The band gap and mean nearest-neighbour distance shown below were not measured but calculated, with PBE in SIESTA, for 16 crystals that contain hafnium. One column needs no calculation at all: the mean atomic mass comes straight from the formula of each crystal.

| crystal | mean atomic mass (u) | band gap (eV) | mean nearest-neighbour distance (Å) |
|---|---|---|---|
| CsKHfF6 (P3m1) | 51.6 | 7.12 | 2.2307 |
| HfSiO4 (P6_3mc) | 45.1 | 5.08 | 1.6911 |
| Sr4ZrHf3O12 (P4/m) | 58.5 | 3.88 | 2.1976 |
| Zr2HfO6 (Immm) | 50.8 | 3.30 | 2.2113 |
| Mg2HfGeO6 (Cm) | 39.6 | 2.48 | 1.9589 |
| Ba2HfTiO6 (Fm-3m) | 59.7 | 2.36 | 2.1972 |
| ZrHf2SiSe8 (Cm) | 92.3 | 0.58 | 2.5411 |
| Hf4Se3S5 (Cm) | 92.6 | 0.32 | 2.5855 |
| KLaHf2Se6 (P4/mmm) | 100.9 | 0.20 | 2.7975 |
| HfWN2 (P-6m2) | 97.6 | 0.00 | 2.2013 |
| ZrHfTiWSi8 (P2) | 60.5 | 0.00 | 2.5808 |
| HfTi2VSi4 (Pmmm) | 54.7 | 0.00 | 2.5946 |
| ZrHfS4 (R-3m) | 66.3 | 0.00 | 2.5567 |
| Hf2TiVSi4 (Pmmm) | 71.0 | 0.00 | 2.5983 |
| ZrHf2C3 (P2/m) | 80.7 | 0.00 | 2.3339 |
| HfTaRe (Imma) | 181.9 | 0.00 | 2.8329 |

The band gap and the mean nearest-neighbour distance generally move in opposite directions here: where the band gap is larger, the mean nearest-neighbour distance is usually smaller. The comparison of Hf4Se3S5 with HfWN2 goes against the trend. Although Hf4Se3S5 has the larger band gap of the two, 0.32 eV rather than 0.00 eV, its mean nearest-neighbour distance is larger: 2.5855 Å against 2.2013 Å. A second exception comes from CsKHfF6 and Mg2HfGeO6. Of the two, CsKHfF6 has the larger band gap, 7.12 eV against 2.48 eV, yet its mean nearest-neighbour distance of 2.2307 Å is larger than the 1.9589 Å of Mg2HfGeO6. Averaged over the 5 crystals that contain oxygen, the band gap is 3.42 eV. For all the other crystals, the average is 0.75 eV.

We should add that calculations alone do not show whether all of these crystals can be made. Several of them are so far purely theoretical.